# Crystals of three elements, calculated Fermi velocities

Logged here are 10 crystals of three elements with their Fermi velocities, computed at the r2SCAN level using VASP. These runs used structures relaxed previously with PBEsol. No calculation was needed for the mean atomic mass, which is fixed by the formula.

| crystal | structure | mean Fermi velocity (×10⁵ m/s) | mean atomic mass (u) |
|---|---|---|---|
| NiPtMo2 | Pmmm | 3.741 | 111 |
| TaVSi2 | P-6m2 | 3.419 | 72 |
| AlRhIr | Pmmm | 4.199 | 107 |
| ZnAlGa | P4mm | 12.820 | 54 |
| Al2CoRu | Heusler | 6.254 | 53 |
| FeNi2Pt | R-3m | 3.524 | 92 |
| ZnCuO2 | R3m | 2.434 | 40 |
| CoPtO2 | R-3m | 2.223 | 72 |
| CoPtSi2 | P4mm | 3.894 | 78 |
| SrGeP2 | P3m1 | 1.873 | 56 |

Sorting by Fermi velocity does not bring the mean atomic mass into any recognisable order here. Fermi velocity runs from 1.873 ×10⁵ m/s for SrGeP2 up to 12.820 ×10⁵ m/s for ZnAlGa.